Each row is one of 11 crystals of space group R3m. The columns give the minimum optical phonon frequency and band gap. These are calculated values (PBEsol, VASP 6.6.1).

```
crystal    min. optical phonon at Γ (cm⁻¹)  band gap (eV)
Si3SnO8                            -195.09           3.21
Al4CdAs4S                            38.65           1.44
Li3NbTe3S                            25.80           1.43
Al4As3P                              58.88           1.27
ZnAlAsS                              69.35           1.16
ZnCd4Te5                             20.54           0.63
CdSiN2                              114.54           0.00
CdSnBiP                              35.20           0.00
GaBAsN                              124.56           0.00
MgSnN2                              119.91           0.00
WMoN                                121.16           0.00
```

Take the 4 crystals that contain nitrogen. On average, their band gap is 0.00 eV. The other crystals average 1.31 eV. Compare the band gap and minimum optical phonon frequency columns. Mostly, where the band gap is larger, the minimum optical phonon frequency is lower. Not all crystals follow it. Al4CdAs4S has a larger band gap than ZnCd4Te5, 1.44 eV versus 0.63 eV. Its minimum optical phonon frequency, however, is higher: 38.65 cm⁻¹ versus 20.54 cm⁻¹. In this table, imaginary phonon frequencies are listed as negative numbers. A single such frequency is enough to show that the structure is not stable in this form.